For 11 films with (010) faces I give here the ionisation energy, electron affinity and minimum direct gap. The values come from my own calculations with AM05, run in SIESTA. Before these calculations I relaxed the crystal structures with a different method, PBEsol.

```
crystal          crystal structure              film  ionisation energy (eV)  electron affinity (eV)  minimum direct gap (eV)
MgSnO2(010)                 P2_1/m             7.0 Å                   4.326                    2.63                    1.695
SiGe(010)                     C2/c  11.8 Å, H-capped                   4.344                    3.35                    0.991
SiSn(010)                       Cm   6.3 Å, H-capped                   4.539                    3.23                    1.314
CdHg2Te3(010)                 Imm2            20.7 Å                   4.881                    4.31                    0.574
Ba2TaBiO6(010)                C2/m             6.0 Å                   4.913                    1.75                    3.191
AlGaIn3P5(010)                  Cm             8.1 Å                   5.232                    3.94                    1.291
MgSiN2(010)                 Pna2_1            12.9 Å                   5.315                    2.16                    3.391
BaAg2SnSe4(010)               I222             3.7 Å                   5.482                    3.44                    2.115
GaInS3(010)                     Cc            13.3 Å                   5.786                    4.17                    1.617
HfSnS4(010)                     Pc             6.3 Å                   6.042                    5.28                    0.866
TaAlO4(010)                   Pbcn            16.9 Å                   6.886                    3.74                    3.189
```

No crystal here exceeds the minimum direct gap of MgSiN2(010), which is 3.391 eV, and none falls below that of CdHg2Te3(010), which is 0.574 eV. I see a general tendency for the minimum direct gap to be smaller in crystals whose electron affinity is larger. The minimum direct gap of GaInS3(010) is larger than that of SiGe(010) (1.617 eV against 0.991 eV), even though GaInS3(010) has the larger electron affinity (4.17 eV against 3.35 eV).